## Calculated minimum optical phonon frequency, elastic constant C11, lattice parameter a and bulk modulus of crystals of space group Pm-3m that contain nitrogen

The calculations covered 10 crystals of space group Pm-3m that contain nitrogen. They were done in UPET with PET-OMat-S. The table records the minimum optical phonon frequency, elastic constant C11, lattice parameter a and bulk modulus for each.

| crystal | min. optical phonon at Γ (cm⁻¹) | C11 (GPa) | a (Å) | bulk modulus (GPa) |
|---|---|---|---|---|
| V4CN3 | -181 | 586 | 4.135 | 302.63 |
| ZnIr3N | -113 | 351 | 4.081 | 238.06 |
| ZnMo3N | -35 | 460 | 4.095 | 237.89 |
| HgIr3N | -118 | 293 | 4.167 | 233.19 |
| CdIr3N | -126 | 325 | 4.151 | 232.54 |
| Ti3InN4 | 132 | 408 | 4.381 | 231.06 |
| Cr3GaN | 92 | 353 | 3.827 | 196.45 |
| Co3PbN | 129 | 228 | 3.935 | 145.36 |
| In4C3N | 118 | 231 | 4.786 | 136.43 |
| Sc3MoN | 126 | 181 | 4.397 | 113.21 |

A higher bulk modulus generally went with a lower minimum optical phonon frequency. This was a tendency, not a strict rule. Compare Ti3InN4 with In4C3N. The bulk modulus of Ti3InN4 was 231.06 GPa, that of In4C3N was 136.43 GPa. The minimum optical phonon frequency came to 132 cm⁻¹ and 118 cm⁻¹. So the minimum optical phonon frequency of Ti3InN4 was higher, against the tendency. ZnIr3N was another exception. Its bulk modulus was higher than that of CdIr3N (238.06 GPa against 232.54 GPa). Yet its minimum optical phonon frequency was higher than that of CdIr3N (-113 cm⁻¹ against -126 cm⁻¹). The mean minimum optical phonon frequency was -119 cm⁻¹ for the 3 crystals that contain iridium. It was 54 cm⁻¹ for all other crystals. Compare HgIr3N with Ti3InN4. Their bulk modulus values were close, 233.19 GPa and 231.06 GPa. Their minimum optical phonon frequency values, -118 cm⁻¹ and 132 cm⁻¹, were clearly apart. The highest minimum optical phonon frequency belonged to Ti3InN4. It came to 132 cm⁻¹. The lowest belonged to V4CN3, at -181 cm⁻¹.

In the table, a negative frequency stood for an imaginary one. An imaginary frequency meant that the structure was not stable in this form.